# Calculated surface energy and mean nearest-neighbour distance of films with (110) faces

Below are 9 films with (110) faces with their surface energy and mean nearest-neighbour distance. The values come from calculations with MACE-MPA-0, run in MACE 0.3.16.

```
crystal       crystal structure    film  surface energy (J/m²)  mean nearest-neighbour distance (Å)
FeCo(110)             CsCl type   8.0 Å                   2.43                                 2.43
Al3PN2(110)              Cmc2_1  15.1 Å                   1.20                                 1.97
MgRh(110)             CsCl type   8.8 Å                   1.47                                 2.69
NiSi2(110)             fluorite   9.5 Å                   1.17                                 2.31
InAs(110)           zinc blende   4.4 Å                   0.40                                 2.62
Mn2ZnAl(110)             P4/mmm   3.8 Å                   1.71                                 2.63
TiTa(110)             CsCl type   4.6 Å                   1.74                                 2.70
TiFe2Sn(110)            Heusler   6.3 Å                   1.83                                 2.58
CdSnP2(110)               I-42d   6.3 Å                   0.55                                 2.55
```

The mean nearest-neighbour distance ranges from 1.97 Å for Al3PN2(110) to 2.70 Å for TiTa(110). The surface energy varies without a clear pattern as the mean nearest-neighbour distance changes. The mean nearest-neighbour distance of InAs(110) is 2.62 Å, that of Mn2ZnAl(110) is 2.63 Å. These are almost equal. The surface energy, however, is 0.40 J/m² for InAs(110) and 1.71 J/m² for Mn2ZnAl(110).